### Young's modulus, bulk modulus and maximum zone-centre phonon frequency without LO shift of crystals that contain nickel

The table below lists the Young's modulus, bulk modulus and maximum zone-centre phonon frequency without LO shift of 10 crystals that contain nickel. All values were calculated with PET-OMat-S in UPET.

```
crystal       structure  Young's modulus (GPa)  bulk modulus (GPa)  max. phonon at Γ, no LO shift (cm⁻¹)
LuCoNiO4            R3m                  133.2                 140                                   648
Ni8Si5Ge3            Pm                  153.5                 152                                   379
Al5Co2Ni3          Cmmm                  192.3                 163                                   361
ZrHfAl2Ni2        P-62m                  155.0                 133                                   354
AlNi             P4/mmm                  190.7                 158                                   293
NiOs3Sb3As5          Pm                  185.7                 130                                   272
MnNi6Pt            Pmm2                  190.6                 178                                   267
NiAg2Sn              Pm                   55.2                  83                                   191
InNi3AgBi          P3m1                   70.2                 106                                   187
NiAu3        Cu3Au type                   71.2                 147                                   160
```

- Among these crystals, the Young's modulus is highest for Al5Co2Ni3, where it reaches 192.3 GPa. It is lowest for NiAg2Sn, at 55.2 GPa.
- As a rule, crystals with a higher Young's modulus also have a higher bulk modulus, though the rule does not hold in every case.
- NiOs3Sb3As5 does not follow this pattern. Its Young's modulus of 185.7 GPa is higher than the 71.2 GPa of NiAu3, yet its bulk modulus, 130 GPa, is lower than that of NiAu3 (147 GPa).
- For InNi3AgBi the Young's modulus is 70.2 GPa, and for NiAu3 it is 71.2 GPa, which is very close. The bulk modulus of the two is not close at all: 106 GPa compared with 147 GPa.